### Calculated density, mean nearest-neighbour distance and band gap for crystals that contain tin

Listed here are 10 crystals that contain tin together with their density, mean nearest-neighbour distance and band gap, which were obtained from vdW-DF-cx calculations in SIESTA.

| crystal | density (g/cm³) | mean nearest-neighbour distance (Å) | band gap (eV) |
|---|---|---|---|
| GeSnO2 (Cmc2_1) | 5.81 | 2.0335 | 1.333 |
| SrSnO3 (cubic perovskite) | 6.17 | 2.2149 | 0.842 |
| CuSnO2 (P4mm) | 6.22 | 2.0517 | 0.000 |
| MoSnSe4 (P-6m2) | 6.46 | 2.6696 | 0.000 |
| SrCaSnPbO6 (I-4) | 6.52 | 2.1821 | 0.604 |
| LiMgAuSn (F-43m) | 7.74 | 2.8913 | 0.000 |
| CuAuSn8 (C222) | 8.03 | 2.8131 | 0.000 |
| Cu2AgSn (P3m1) | 8.81 | 2.6166 | 0.000 |
| SnPbO3 (P4/mbm) | 8.93 | 2.1972 | 1.253 |
| OsSnS (Pmn2_1) | 10.31 | 2.4342 | 0.502 |

The 5 crystals that contain oxygen have a mean band gap of 0.806 eV, compared with 0.100 eV for the rest. In most cases, a larger band gap goes together with a smaller mean nearest-neighbour distance. One deviation concerns SrSnO3 and CuSnO2, where the band gap is larger for SrSnO3 (0.842 eV, compared with 0.000 eV for CuSnO2) but the mean nearest-neighbour distance of SrSnO3 (2.2149 Å) is larger than that of CuSnO2 (2.0517 Å).